Computed mean nearest-neighbour distance and surface energy for films with (110) faces

All entries are calculated values: the mean nearest-neighbour distance and surface energy of 15 films with (110) faces, computed with PET-MAD-S 1.6+D3(BJ) using UPET.

| crystal | crystal structure | film | mean nearest-neighbour distance (Å) | surface energy (J/m²) |
|---|---|---|---|---|
| CaSeO3(110) | Pnma | 5.2 Å | 1.80 | 0.521 |
| SrB6(110) | Pm-3m | 14.8 Å | 1.87 | 3.503 |
| BaO2(110) | I4/mmm | 10.7 Å | 1.87 | 0.637 |
| BeS(110) | zinc blende | 20.7 Å | 2.08 | 0.887 |
| YScInN3(110) | I4mm | 4.7 Å | 2.22 | 1.272 |
| AgGaS2(110) | I-42d | 4.1 Å | 2.26 | 0.537 |
| GaP(110) | zinc blende | 15.4 Å | 2.33 | 1.047 |
| GaCuSe2(110) | I-42d | 5.9 Å | 2.35 | 0.575 |
| GaAgSe2(110) | I-42d | 8.6 Å | 2.42 | 0.490 |
| CdS(110) | zinc blende | 4.2 Å | 2.45 | 0.496 |
| CuI(110) | zinc blende | 4.2 Å | 2.51 | 0.284 |
| InP(110) | zinc blende | 8.2 Å | 2.52 | 0.849 |
| InAgSe2(110) | I-42d | 13.1 Å | 2.58 | 0.456 |
| HgSe(110) | zinc blende | 8.7 Å | 2.59 | 0.307 |
| LiI(110) | rock salt | 10.5 Å | 2.85 | 0.338 |

With 3.503 J/m², SrB6(110) has the highest surface energy of all entries, whereas the surface energy of CuI(110), 0.284 J/m², is the lowest. A higher surface energy is, for most entries, accompanied by a smaller mean nearest-neighbour distance. The trend does not hold for GaP(110) and CaSeO3(110). Although the surface energy of GaP(110), 1.047 J/m², is higher than that of CaSeO3(110), 0.521 J/m², the mean nearest-neighbour distance of GaP(110) (2.33 Å) is larger than that of CaSeO3(110) (1.80 Å). Likewise, InP(110) combines a higher surface energy than AgGaS2(110) (0.849 J/m² versus 0.537 J/m²) with a larger mean nearest-neighbour distance (2.52 Å versus 2.26 Å).